**Minimum direct gaps, computed for crystals of space group P4/mmm**

Calculations with BLYP in SIESTA 5.4.2 gave the minimum direct gaps of 8 crystals of space group P4/mmm shown in the table. Structure relaxation was carried out with PBE prior to the calculations reported here. The column for mean atomic mass is computed from the formula alone.

```json
[
  {"crystal": "KLaHf2Se6", "minimum direct gap (eV)": 0.7, "mean atomic mass (u)": 100.88},
  {"crystal": "La2YAlO6", "minimum direct gap (eV)": 2.0, "mean atomic mass (u)": 48.97},
  {"crystal": "NaMg2Ta3O10", "minimum direct gap (eV)": 2.2, "mean atomic mass (u)": 48.40},
  {"crystal": "Ba2NaTa3O10", "minimum direct gap (eV)": 2.4, "mean atomic mass (u)": 62.53},
  {"crystal": "NaSr2Ta3O10", "minimum direct gap (eV)": 2.5, "mean atomic mass (u)": 56.32},
  {"crystal": "NaCa2Ta3O10", "minimum direct gap (eV)": 2.6, "mean atomic mass (u)": 50.37},
  {"crystal": "SrZr2PbO6", "minimum direct gap (eV)": 3.1, "mean atomic mass (u)": 57.33},
  {"crystal": "Cs3K2Cl5", "minimum direct gap (eV)": 5.1, "mean atomic mass (u)": 65.42}
]
```

Among the crystals listed, minimum direct gap is largest for Cs3K2Cl5 and smallest for KLaHf2Se6, with 5.1 eV and 0.7 eV respectively. Across the listed crystals, minimum direct gap and mean atomic mass vary without a clear connection. Minimum direct gap neither rises nor falls consistently down the group in the series NaMg2Ta3O10 2.2 eV, NaCa2Ta3O10 2.6 eV, NaSr2Ta3O10 2.5 eV. Not all of these crystals are necessarily makeable. The calculations do not address this, and some crystals exist only on paper.